Here are 14 crystals that contain aluminium with their densities of states near the Fermi level. These values come from r2SCAN calculations run in GPAW 26.7.0. The mean atomic mass column needs no calculation at all, since the formula fixes it.

| crystal | structure | DOS within 0.2 eV of the Fermi level (states/eV per atom) | mean atomic mass (u) |
|---|---|---|---|
| AlRuBi2O6 | R-3 | 0.42 | 64.20 |
| Al2Ni2Cu | P3m1 | 0.54 | 46.98 |
| TiAl2W | Pmmm | 0.46 | 71.42 |
| MgAl2Cu | Cmcm | 0.27 | 35.45 |
| Al2CuPt | P4mm | 0.31 | 78.15 |
| Al4Ni3Pt | P4/mmm | 0.39 | 59.89 |
| AlCuRuW | Pmmm | 0.42 | 93.86 |
| Ti4AlCoN2 | P-6m2 | 0.74 | 38.17 |
| ScAlAg2 | Heusler | 0.37 | 71.92 |
| HfNb3Al2C2 | P3m1 | 0.35 | 66.90 |
| CaZrAl8 | C2/m | 0.41 | 34.72 |
| AlIr | R-3m | 0.49 | 109.60 |
| AlIn2SbP2 | P-3m1 | 0.35 | 73.39 |
| Al4CuPt | R-3m | 0.33 | 61.09 |

The density of states near the Fermi level ranges from 0.27 states/eV per atom for MgAl2Cu up to 0.74 states/eV per atom for Ti4AlCoN2. There is no clear trend linking density of states near the Fermi level and mean atomic mass among the entries here.